Table: mean nearest-neighbour distance and surface energy of films with (001) faces that contain phosphorus

Listed below are the mean nearest-neighbour distance and surface energy of 8 films with (001) faces that contain phosphorus, as calculated with PET-OMat-S in UPET.

```
crystal      crystal structure    film  mean nearest-neighbour distance (Å)  surface energy (J/m²)
ZnP2O6(001)               C2/c   9.5 Å                                 1.58                  0.947
CoP2(001)               P2_1/c  10.2 Å                                 2.18                  1.009
PdP2(001)                 C2/c   9.9 Å                                 2.23                  1.391
ZnP2(001)             P4_12_12  13.8 Å                                 2.25                  0.471
CrP(001)                  Pnma   5.9 Å                                 2.30                  2.046
MnRuP2(001)             P2_1/m   6.0 Å                                 2.30                  1.824
In2AsP(001)              P2_13  11.1 Å                                 2.57                  0.375
LaP(001)             rock salt  18.1 Å                                 2.97                  0.592
```

The largest mean nearest-neighbour distance in the table belongs to LaP(001), with 2.97 Å, and the smallest to ZnP2O6(001), with 1.58 Å. In this table, the surface energy and the mean nearest-neighbour distance show no clear relation.